For 19 crystals of space group P3m1 that contain nitrogen, the lattice parameter a, Fermi velocity and c-axis Drude plasma energy given below were obtained from PBEsol calculations performed with the unnamed code.

```
crystal,a (Å),mean Fermi velocity (×10⁵ m/s),c-axis Drude plasma energy (eV)
Nb2CN,3.266,3.66,6.35
TaAlCN,3.222,2.58,2.29
HfRuN,3.214,3.72,5.65
NbGaN2,3.173,3.80,3.84
ZrNbN,3.167,3.29,3.13
TaGaN2,3.153,3.94,4.52
NbAlN2,3.139,3.12,3.13
ZrWN,3.131,6.30,5.33
ZrNbCN,3.120,4.91,4.61
HfWN,3.111,6.47,5.46
TaWN,3.044,6.32,8.05
TiNbN,3.023,2.86,2.71
TiTaN,3.015,3.77,3.58
TaVN,2.985,4.76,5.44
TiWN,2.979,5.47,5.71
HfWCN,2.970,3.66,1.36
AlWN2,2.970,2.47,3.91
RuWN2,2.836,3.73,5.06
VWCN,2.824,2.88,2.02
```

The c-axis Drude plasma energy is highest for TaWN (8.05 eV) and lowest for HfWCN (1.36 eV). The Fermi velocity tends to be higher where the c-axis Drude plasma energy is higher, although the trend is not strict. An exception is Nb2CN: its c-axis Drude plasma energy (6.35 eV) is higher than that of ZrNbCN (4.61 eV), yet its Fermi velocity (3.66 ×10⁵ m/s) is lower than that of ZrNbCN (4.91 ×10⁵ m/s). Replacing one element by the next member of its group does not shift the c-axis Drude plasma energy in a single direction: TiWN 5.71 eV, ZrWN 5.33 eV, HfWN 5.46 eV.